# Layer spacing and effective hole mass of sheets that contain sulfur

The layer spacing and effective hole mass shown here were obtained from PBE+D3(BJ) calculations in GPAW for 19 sheets that contain sulfur.

| crystal | form | layer spacing (Å) | hole mass (mₑ) |
|---|---|---|---|
| ZrHf3Se4S4 | 2 layers | 5.9371 | 0.2 |
| W3SeS5 | 2 layers | 6.1557 | 1.0 |
| WMoS4 | 3 layers | 6.0715 | 0.7 |
| Sb2S3 | 2 layers | 9.0983 | 0.8 |
| W2MoSe2S4 | 2 layers | 6.1875 | 1.0 |
| GaInSeS | 4 layers | 8.0525 | 2.2 |
| Ga2In2Se3S | 2 layers | 8.1233 | 2.4 |
| Ta2BiPS4O4 | 2 layers | 5.2367 | 3.1 |
| WMoSeS3 | 3 layers | 6.1579 | 1.0 |
| MoS2 | 4 layers | 6.0133 | 0.7 |
| MnS2 | 2 layers | 5.8242 | 6.8 |
| ZrHf2Ti2S10 | 2 layers | 5.6898 | 0.2 |
| WMo2S6 | 2 layers | 6.0383 | 1.1 |
| As2S3 | 2 layers | 4.8259 | 1.0 |
| ZnPS3 | 2 layers | 6.3941 | 0.5 |
| Sn2SeS3 | 2 layers | 5.8901 | 0.5 |
| GaInS2 | 4 layers | 7.8754 | 3.6 |
| AlInS3 | 2 layers | 8.9528 | 0.5 |
| Bi2S3 | 2 layers | 9.1768 | 3.9 |

I looked for a link between layer spacing and effective hole mass but found none that was clear in these data.